### Table of computed density and volume per atom for crystals that contain selenium

The following table presents the density and volume per atom of 8 crystals that contain selenium, as calculated with PBE+D4 using VASP. The mean atomic mass follows from the formula of each compound and is included for reference, not as a calculated result.

```
crystal,density (g/cm³),volume per atom (Å³),mean atomic mass (u)
PtSe2 (CdI2 type),9.88,19.78,118
SnSe (zinc blende),4.39,37.37,99
SnSe (Cmcm),6.34,25.88,99
CdSe (wurtzite),5.53,28.72,96
Hf2Pd2Se2Br2O3 (P6mm),6.82,20.72,85
MoSe2 (P6_3/mmc),7.05,19.93,85
As2Se (I4_1/amd),6.00,21.12,76
CaSe (rock salt),3.85,25.71,60
```

The table shows a tendency for the volume per atom to decrease as the density increases, such that crystals with a higher density mostly have a smaller volume per atom. One deviation concerns CdSe and CaSe. The density is higher for CdSe, at 5.53 g/cm³ against 3.85 g/cm³, but the volume per atom of CdSe, 28.72 Å³, is larger than that of CaSe, 25.71 Å³.

That CdSe is denser than CaSe while having the larger volume per atom is explained by the masses of the atoms: on average 96 u in CdSe and 60 u in CaSe. Density depends only on mean atomic mass and volume per atom, and here the mass prevails. Of all the entries, PtSe2 shows the highest density (9.88 g/cm³), while CaSe shows the lowest density (3.85 g/cm³).